For this report I calculated the Fermi velocity, density of states near the Fermi level and basal-plane Drude plasma energy of 14 crystals that contain tin with PBEsol, using the unnamed plane-wave code, and the results are collected in the table. Unlike the other columns, the mean atomic mass comes from the formula and not from the calculations.

```
crystal  structure  mean Fermi velocity (×10⁵ m/s)  DOS within 0.2 eV of the Fermi level (states/eV per atom)  mean atomic mass (u)  basal-plane Drude plasma energy (eV)
Ag3Sn       I4/mmm                            9.34                                                       0.28                 110.6                                   7.3
Ag3Sn        P-3m1                           11.12                                                       0.29                 110.6                                   8.5
Ag2AuSn      P-3m1                           11.22                                                       0.30                 132.9                                   8.8
CuAuSn2      P-3m1                           11.32                                                       0.32                 124.5                                   8.2
InCu2Sn      P-6m2                           10.83                                                       0.33                  90.2                                   8.3
Pd3Sn       I4/mmm                            7.98                                                       0.34                 109.5                                   5.5
InAg2Sn     P4/mmm                           11.25                                                       0.34                 112.3                                   8.6
Pt2Sn       I4/mmm                           10.46                                                       0.35                 169.6                                   7.0
AgAuSn2      P-3m1                           10.49                                                       0.35                 135.6                                   7.7
RhSn     NiAs type                            7.80                                                       0.37                 110.8                                   6.9
NiCuSn2      P-3m1                            8.65                                                       0.39                  89.9                                   7.6
AgSn3       I4/mmm                           10.22                                                       0.46                 116.0                                   8.0
CoAuSn2      P-3m1                            6.10                                                       0.56                 123.3                                   6.6
Zr3Sn       I4/mmm                            3.23                                                       1.04                  98.1                                   4.2
```

There is a rough trend in the table. The crystals with a higher Fermi velocity usually also have a higher basal-plane Drude plasma energy. I noticed at least one case that does not fit. With 11.32 ×10⁵ m/s, the Fermi velocity of CuAuSn2 is higher than the 11.12 ×10⁵ m/s of Ag3Sn (P-3m1), but the basal-plane Drude plasma energy of CuAuSn2 is lower, at 8.2 eV against 8.5 eV. Pt2Sn and NiCuSn2 also do not follow the pattern. With 10.46 ×10⁵ m/s, Pt2Sn has the higher Fermi velocity of the two (NiCuSn2 has 8.65 ×10⁵ m/s), but its basal-plane Drude plasma energy is lower: 7.0 eV for Pt2Sn and 7.6 eV for NiCuSn2. Of all the crystals in the table, Ag2AuSn has the highest basal-plane Drude plasma energy (8.8 eV) and Zr3Sn the lowest (4.2 eV).